## Point defects in crystals that contain antimony compared by distance to the site's neighbours and change in volume per atom

Computed with PET-MAD-S 1.6 (UPET 0.3.1): distance to the site's neighbours and change in volume per atom for 10 point defects in crystals that contain antimony.

```
crystal	crystal structure	defect	mean distance to neighbours (Å)	change in volume (%)
Ge2BiSb3Te8	P1	Mg-doped, cell of 28 atoms	3.04	0.6
InSb	zinc blende	Pb-doped, cell of 32 atoms	2.94	0.9
In2Au2BiSb	P-4m2	12.5% Sn	2.86	0.4
Al4Sb3As	Amm2	Pb-doped, cell of 32 atoms	2.86	1.6
AlSb	zinc blende	25% Te	2.76	0.9
Mo3Sb7	Im-3m	7.14% As	2.73	-1.6
Al2InSb3	Cm	Zn-doped, cell of 24 atoms	2.65	-0.4
Ga2SbAs	R3m	14.3% Sn	2.57	0.0
Al6Sb3As2P	P31m	Ga-doped, cell of 36 atoms	2.57	-0.2
BaZnPdSb2	P4/nmm	P-doped, cell of 30 atoms	2.52	-1.6
```

The distance to the site's neighbours and the change in volume per atom tend to move together: larger distance to the site's neighbours, larger change in volume per atom. One exception is Mg-doped Ge2BiSb3Te8. Its distance to the site's neighbours is larger than that of Pb-doped Al4Sb3As (3.04 Å vs 2.86 Å), but its change in volume per atom is smaller (0.6 % vs 1.6 %). A further case is Mo3Sb7 with 7.14% As, whose distance to the site's neighbours of 2.73 Å is larger than the 2.57 Å of Ga2SbAs with 14.3% Sn, even though its change in volume per atom of -1.6 % is smaller than the 0.0 % of Ga2SbAs with 14.3% Sn.